The outward shift of the neighbours, defect formation energy and maximum shift of a host atom of point defects in crystals that contain oxygen

The outward shift of the neighbours, defect formation energy and maximum shift of a host atom of 10 point defects in crystals that contain oxygen are given in the table below. None of these values is measured: each was calculated with PET-OMat-S in UPET.

\begin{tabular}{lrrrrr}
\hline
crystal & crystal structure & defect & mean outward shift of neighbours (Å) & defect formation energy (eV) & max. shift of a host atom (Å) \\
\hline
CaSO4 & P6\_222 & S vacancy, cell of 35 atoms & -0.266 & 8.86 & 2.702 \\
YTaO4 & P2/c & Ta-on-Y antisite, cell of 24 atoms & -0.050 & 5.55 & 0.363 \\
MgZnO2 & Pmc2\_1 & Mg vacancy, cell of 31 atoms & 0.222 & 8.03 & 0.336 \\
MgAlGaO4 & Imma & Al vacancy, cell of 27 atoms & 0.257 & 11.50 & 0.288 \\
ScAlIn2O6 & R3 & Al-on-In antisite (site 2 of 2), cell of 40 atoms & -0.182 & -3.05 & 0.260 \\
SrPd3O4 & Pm-3n & Sr-on-Pd antisite, cell of 32 atoms & 0.235 & -3.04 & 0.235 \\
BaTaO3 & cubic perovskite & Ta vacancy, cell of 34 atoms & 0.216 & -0.56 & 0.220 \\
Sc4CCl4O & – & C-on-Cl antisite (site 1 of 2), sheet, cell of 20 atoms & -0.130 & 5.05 & 0.182 \\
Al2O3 & C2/m & Al vacancy (4-fold site), cell of 29 atoms & 0.120 & 11.94 & 0.175 \\
SiGeO4 & Pmmm & Ge-on-Si antisite (site 1 of 2), cell of 36 atoms & 0.070 & 2.84 & 0.085 \\
\hline
\end{tabular}

Knowing the maximum shift of a host atom of a crystal in this table does not say much about its defect formation energy. Of the crystals in the table, the S vacancy in CaSO4 has the largest maximum shift of a host atom (2.702 Å) and the Ge-on-Si antisite in SiGeO4 has the smallest maximum shift of a host atom (0.085 Å).

The defects are neutral, and their energies are given for atoms exchanged with the pure elements.